### Calculated density of states near the Fermi level and Fermi velocity for crystals of space group Pmm2

This table holds calculated density of states near the Fermi level and Fermi velocity for 12 crystals of space group Pmm2. The calculations used PBEsol and were run in GPAW 26.7.0. Before these calculations, I relaxed the crystal structures with PBE. The mean atomic mass in the table is not a result of the calculations. It follows from the formula of each crystal.

```
crystal  mean atomic mass (u)  DOS within 0.2 eV of the Fermi level (states/eV per atom)  mean Fermi velocity (×10⁵ m/s)
Zn3In                   77.74                                                      0.341                            11.3
SnGeSiC                 57.86                                                      0.292                             7.9
AlGaBiN                 79.92                                                      0.399                             6.4
GeSn2C                  80.52                                                      0.419                             6.4
LiInTeO                 66.34                                                      0.264                             4.5
MgCuPI                  61.43                                                      0.489                             3.3
MgCuSeS                 49.72                                                      0.688                             2.9
YHf2Nb                 134.70                                                      1.024                             2.7
TiNbCo2                 64.66                                                      0.952                             2.5
MgHf2Nb                118.55                                                      1.034                             2.2
FeCo3                   58.16                                                      1.128                             2.1
KTiTeO                  57.64                                                      0.624                             1.9
```

Crystals with a higher density of states near the Fermi level mostly have a lower Fermi velocity. The tendency does not hold for YHf2Nb and KTiTeO. With 1.024 states/eV per atom against 0.624 states/eV per atom, YHf2Nb has the higher density of states near the Fermi level, but its Fermi velocity, 2.7 ×10⁵ m/s, is higher than that of KTiTeO, 1.9 ×10⁵ m/s.